Calculated densities of states near the Fermi level of crystals that contain boron

For 14 crystals that contain boron, the densities of states near the Fermi level were calculated with r2SCAN+rVV10 using VASP, and the results are collected below. Before the property calculations, each structure was relaxed with PBE. The mean atomic mass is taken from the formulas. It is not an output of the calculations.

```
crystal,mean atomic mass (u),DOS within 0.2 eV of the Fermi level (states/eV per atom)
Cr3B4 (Immm),28,0.609
FeCoB2 (Amm2),34,0.547
Fe2NiPtB2 (Fmm2),65,0.487
InBSbP (Pmm2),70,0.445
CoNiB2 (Pmn2_1),35,0.429
CoPtB2 (Pmn2_1),69,0.388
CrMoB4 (Immm),32,0.383
MnCoB2 (Pmn2_1),34,0.373
LaNi2B2C (I4/mmm),48,0.362
InBSbAs (R3m),81,0.324
Nb3B2 (P4/mbm),60,0.262
GaBBi2 (P3m1),125,0.201
FeBC (P6_3mc),26,0.171
AlGa2BAs2N2 (P3m1),44,0.065
```

The values of density of states near the Fermi level scatter without a clear dependence on mean atomic mass. The highest density of states near the Fermi level in the table belongs to Cr3B4 (0.609 states/eV per atom), the lowest density of states near the Fermi level to AlGa2BAs2N2 (0.065 states/eV per atom).